**Crystals that contain nitrogen: calculated bulk modulus and density**

Calculations were carried out with UPET 0.3.1 at the PET-OMat-S level for 8 crystals that contain nitrogen. The bulk modulus and density obtained are listed below.

| crystal | structure | bulk modulus (GPa) | density (g/cm³) |
|---|---|---|---|
| WMoN2 | P4/mmm | 367.7 | 12.351 |
| TaCrN2 | P-6 | 274.6 | 10.532 |
| HfTiN | Cmmm | 192.8 | 9.536 |
| TaNbV2N4 | Pm | 329.9 | 9.059 |
| Cd2Co3Ni3N2 | P4mm | 182.8 | 8.777 |
| Ge3Sn3N8 | C2 | 124.8 | 6.035 |
| TiV2Cr2N5 | C2/m | 246.6 | 6.019 |
| Zn2CdC3N6 | C2/m | 95.2 | 4.233 |

The bulk modulus and the density are found to rise together in most cases. TiV2Cr2N5 goes against this: its bulk modulus is higher than that of Cd2Co3Ni3N2 (246.6 GPa against 182.8 GPa), yet its density is lower (6.019 g/cm³ against 8.777 g/cm³). The extremes of the density are given by WMoN2 with 12.351 g/cm³ at the upper end and by Zn2CdC3N6 with 4.233 g/cm³ at the lower end.